Calculated formation energy, density, band gap and volume per atom for crystals of four elements

For this exercise we calculated the formation energy, density, band gap and volume per atom of 13 crystals of four elements with r2SCAN, using VASP 6.6.1, and collected the results in the table.

| crystal | structure | formation energy (eV/atom) | density (g/cm³) | band gap (eV) | volume per atom (Å³) |
|---|---|---|---|---|---|
| BaSrHf2O6 | Cmmm | −3.74 | 7.98 | 4.2 | 14.1 |
| La2AlFeO6 | P4/mmm | −3.20 | 6.63 | 0.3 | 11.4 |
| Zn2Al3InO8 | Cm | −2.56 | 5.17 | 2.8 | 10.4 |
| LaMnPO | P4/nmm | −2.27 | 5.50 | 1.0 | 18.2 |
| ZrTi6C2N5 | Cm | −1.72 | 5.53 | 0.0 | 10.1 |
| AlGa2Au3O6 | C2/m | −1.61 | 10.04 | 0.5 | 11.8 |
| SrAgSCl | P4/nmm | −1.59 | 4.73 | 1.7 | 23.1 |
| HfTiNbC3 | I4mm | −0.97 | 8.68 | 0.0 | 11.3 |
| NbCu3S2O2 | Cmm2 | −0.93 | 4.16 | 1.6 | 18.9 |
| Ti4AlSiC2 | P-6m2 | −0.86 | 4.20 | 0.0 | 13.4 |
| Co2NiRu2Si10 | R3m | −0.36 | 5.41 | 0.0 | 13.5 |
| Ti2TaMoSi4 | Pmm2 | −0.35 | 6.73 | 0.0 | 15.0 |
| CoNi2PtGe4 | Pm | −0.30 | 9.85 | 0.0 | 13.9 |

Among the crystals that contain oxygen, 6 in number, the band gap averages 1.7 eV. The other crystals average 0.2 eV. Crystals with a larger band gap mostly have a lower formation energy, although this is a tendency rather than a strict rule. The tendency does not hold for SrAgSCl and La2AlFeO6. The band gap of SrAgSCl is larger, 1.7 eV against 0.3 eV, but its formation energy, −1.59 eV/atom, is higher than that of La2AlFeO6, −3.20 eV/atom.